This entry lists 8 films that contain antimony together with their ionisation energy and band gap, which I obtained from revPBE calculations in SIESTA. I used structures relaxed with PBE as input for these calculations.

```
crystal	crystal structure	film	ionisation energy (eV)	band gap (eV)
Ga2SbAs(11-20)	R3m	6.3 Å	4.598	0.236
Al4InSb5(11-20)	R3m	4.5 Å	4.845	1.485
Ga3Sb2As(11-20)	P3m1	8.6 Å	4.495	0.838
AlGaIn2Sb4(11-20)	R3m	9.1 Å	4.457	0.915
Ga5Sb4As(100)	I-4m2	6.5 Å	4.421	0.173
Al4SbAsP2(11-20)	R3m	4.1 Å	5.384	1.970
BaCd2BiSb(11-20)	P3m1	7.4 Å	3.322	0.451
AlGa2Sb2As(11-20)	P3m1	8.6 Å	4.579	0.942
```

In this set the ionisation energy is lowest for BaCd2BiSb(11-20) (3.322 eV) and highest for Al4SbAsP2(11-20) (5.384 eV). Crystals with a larger band gap mostly have a higher ionisation energy as well, though not without exceptions. AlGaIn2Sb4(11-20) does not fit this: its band gap is larger than that of Ga2SbAs(11-20) (0.915 eV against 0.236 eV), yet its ionisation energy is lower (4.457 eV against 4.598 eV). The 4 crystals that contain aluminium have a mean ionisation energy of 4.816 eV, the others one of 4.209 eV.